## Calculated mean nearest-neighbour distance and bulk modulus of crystals that contain yttrium

The table lists the mean nearest-neighbour distance and bulk modulus of 9 crystals that contain yttrium, which we calculate with PET-MAD-S 1.6 in UPET.

```
crystal	structure	mean nearest-neighbour distance (Å)	bulk modulus (GPa)
Y2TlCuS4	Cmcm	2.585	56.6
Ba2YScSe5	Cmc2_1	2.836	41.4
YF3	ReO3 type	2.174	80.6
YSc2N3	P4/mmm	2.254	168.1
LaYCF	R3m	2.540	73.6
Y3Si2F	P-4m2	2.610	69.9
Y2Nb2SeSN4	P3m1	2.214	154.4
YScAl3GaN6	C2	2.052	218.1
YGa2InN4	P3m1	2.032	143.2
```

Of all crystals listed, YScAl3GaN6 shows the highest bulk modulus, at 218.1 GPa, while Ba2YScSe5 shows the lowest, at 41.4 GPa. The mean nearest-neighbour distance mostly decreases as the bulk modulus increases: a higher bulk modulus usually comes with a smaller mean nearest-neighbour distance. Compared with YF3, YSc2N3 has a higher bulk modulus (168.1 GPa against 80.6 GPa) but a larger mean nearest-neighbour distance (2.254 Å against 2.174 Å), contrary to the trend. Averaged over the 4 crystals that contain nitrogen, the bulk modulus is 170.9 GPa, compared with 64.4 GPa for the rest.